# Summary of Poisson's ratio, transverse speed of sound and shear modulus for crystals of space group Pm that contain silicon

The Poisson's ratio, transverse speed of sound and shear modulus of 18 crystals of space group Pm that contain silicon were calculated with MACE 0.3.16 at the MACE-MPA-0 level and are collected in the table.

| crystal | Poisson's ratio | transverse speed of sound (km/s) | shear modulus (GPa) |
|---|---|---|---|
| NiAu2PtSi4 | 0.3758 | 1.632 | 25.4 |
| CoIr5Si2Ge | 0.3755 | 2.146 | 71.1 |
| ZrPt7Si8 | 0.3652 | 2.144 | 50.9 |
| Ni4SiSn3 | 0.3465 | 2.029 | 33.6 |
| Ti3PtSi4 | 0.3463 | 2.650 | 45.0 |
| TaPt7Si8 | 0.3438 | 2.353 | 66.2 |
| ZrTi2PtSi4 | 0.3391 | 2.813 | 52.7 |
| ZrHf2NiSi4 | 0.3128 | 2.720 | 58.6 |
| Nb3Ni4WSi4 | 0.2994 | 3.450 | 100.0 |
| CoNiIr2Si4 | 0.2970 | 3.014 | 88.0 |
| Co3PtSi3Ge | 0.2965 | 3.152 | 84.0 |
| ZrHf3Si2C2 | 0.2940 | 2.709 | 75.1 |
| Ti5NiSiPbB | 0.2827 | 3.218 | 68.3 |
| CdSiH2O4 | 0.2808 | 3.596 | 64.4 |
| Zr4CoNi3Si4 | 0.2752 | 3.575 | 83.6 |
| Zr3HfSi2C2 | 0.2682 | 3.320 | 83.6 |
| HfSi2GeO8 | 0.2452 | 4.811 | 146.6 |
| Zr3TaSi4 | 0.2314 | 3.901 | 105.4 |

At the top end, HfSi2GeO8 reaches a transverse speed of sound of 4.811 km/s, and at the bottom end NiAu2PtSi4 has 1.632 km/s. The transverse speed of sound generally runs against the Poisson's ratio: where one is higher, the other is usually lower. The tendency does not hold for Nb3Ni4WSi4 against ZrHf3Si2C2: the Poisson's ratio is higher for Nb3Ni4WSi4 (0.2994 against 0.2940), whereas its transverse speed of sound is higher (3.450 km/s against 2.709 km/s).